**Crystals that contain tellurium: band gaps**

The band gaps were calculated for 6 crystals that contain tellurium. The method is LDA (VWN). The program is FLEUR MaX-R8.1. Before these calculations, the structures were relaxed with HSE06. The column for mean atomic mass follows directly from each formula.

```
crystal	structure	band gap (eV)	mean atomic mass (u)
Mg5ZnTe6	P-31m	0.0	79
AgInTe2	I-42d	0.0	119
CdTe	zinc blende	0.4	120
SnPb6Te7	R-3m	0.6	161
Ga2Te5	I4/m	0.9	111
ZnTe	wurtzite	1.0	96
```

The mean atomic mass varies without a clear pattern as the band gap changes.